**Mean nearest-neighbour distance, formation energy and density in a set of crystals of four elements**

The mean nearest-neighbour distance, formation energy and density shown here for 11 crystals of four elements were obtained by calculation, with SevenNet-l3i5+D3(BJ) as the method and SevenNet 0.13.0 as the program. The column for mean atomic mass is determined by the formula alone, not by the calculations. Whether all of these crystals can be made is not something such calculations reveal. Some of them exist only on paper.

```
crystal	mean atomic mass (u)	mean nearest-neighbour distance (Å)	formation energy (eV/atom)	density (g/cm³)
Hf2PS2Cl (Pm)	81.3	2.52	-1.4252	6.1
RbLiIBr (R3m)	74.8	3.04	-1.6751	3.9
Ga6TeSe2S3 (Cm)	66.7	2.44	-0.5754	4.6
GaIn4BN6 (P3)	52.0	1.87	-0.1363	6.6
Na2La2Sn3O10 (I4/mmm)	49.4	2.10	-2.2139	5.8
ZrHfGe2O8 (I-4)	45.2	1.85	-2.6362	7.1
Sr2ZrTiO6 (Amm2)	41.0	2.08	-3.2402	5.0
TaNbAl2O8 (Cm)	38.0	1.87	-2.8655	5.3
Rb2KAlF6 (Fm-3m)	35.1	2.16	-3.2955	3.5
Sc2ZrGeO7 (Cmc2_1)	33.3	1.95	-2.8316	4.6
Si3Ge2SnN8 (Pm)	32.9	1.79	-0.5461	4.6
```

No crystal in the table exceeds RbLiIBr in mean nearest-neighbour distance, which reaches 3.04 Å there, and none falls below Si3Ge2SnN8, at 1.79 Å. The mean atomic mass and the mean nearest-neighbour distance tend to move together. A higher mean atomic mass usually comes with a larger mean nearest-neighbour distance, but not in every case. One exception is GaIn4BN6 compared with Rb2KAlF6. Although the mean atomic mass of GaIn4BN6 is higher, at 52.0 u against 35.1 u, its mean nearest-neighbour distance of 1.87 Å is smaller than the 2.16 Å of Rb2KAlF6. Likewise, when we compare ZrHfGe2O8 with Sc2ZrGeO7, ZrHfGe2O8 has the higher mean atomic mass of the two, at 45.2 u versus 33.3 u, whereas its mean nearest-neighbour distance, 1.85 Å, is smaller than that of Sc2ZrGeO7, which is 1.95 Å.